Crystals that contain silicon: band gap and effective electron mass

Below are 8 crystals that contain silicon. Their band gap and effective electron mass were calculated using LAK as implemented in VASP 6.6.1. The crystal structures had been relaxed beforehand with PBE. The mean atomic mass follows from the formula alone and needs no calculation.

| crystal | structure | mean atomic mass (u) | band gap (eV) | electron mass (mₑ) |
|---|---|---|---|---|
| SnSiO4 | R-3m | 35 | 3.340 | 0.550 |
| MgSi2SnO7 | C2 | 28 | 4.137 | 0.451 |
| MgSiO3 | C2/c | 20 | 5.330 | 0.432 |
| HfIn2SiO7 | Cm | 50 | 3.302 | 0.414 |
| Si3Pb2C5 | C2 | 56 | 2.188 | 0.339 |
| Si2PbN4 | I-42d | 46 | 1.294 | 0.283 |
| ZrSiC2 | P6_3mc | 36 | 1.153 | 0.270 |
| Zn2SiSnN4 | Pc | 42 | 1.906 | 0.222 |

At the top end, SnSiO4 reaches an effective electron mass of 0.550 mₑ, and at the bottom end Zn2SiSnN4 has 0.222 mₑ. On the whole, the band gap is larger where the effective electron mass is larger. Not every pair fits. SnSiO4 has an effective electron mass of 0.550 mₑ and MgSiO3 one of 0.432 mₑ, yet the band gap of SnSiO4 (3.340 eV) is smaller than that of MgSiO3 (5.330 eV).